We ran MS2 calculations in GPAW 26.7.0 for 9 crystals of two elements and report their Fermi velocity and net spin moment per atom in the following table. All structures were first relaxed with PBE and then used as they were.

| crystal | structure | mean Fermi velocity (×10⁵ m/s) | net moment per atom (μB) |
|---|---|---|---|
| CrTe | NiAs type | 2.90 | 0.001 |
| FeSe | NiAs type | 3.03 | 1.157 |
| GaFe3 | Fm-3m | 2.65 | 1.763 |
| Fe3Ge | Fm-3m | 3.33 | 1.544 |
| FeTe | NiAs type | 3.18 | 0.685 |
| CoW3 | Cu3Au type | 4.83 | 0.334 |
| Co2Cu | CdI2 type | 3.65 | 1.139 |
| FeCo | CsCl type | 4.94 | 2.374 |
| CoCu | R-3m | 5.84 | 0.875 |

Sorting by the net spin moment per atom does not put the Fermi velocity in any recognisable order here. Averaged over the 4 crystals that contain cobalt, the Fermi velocity is 4.82 ×10⁵ m/s. For the rest it is 3.02 ×10⁵ m/s.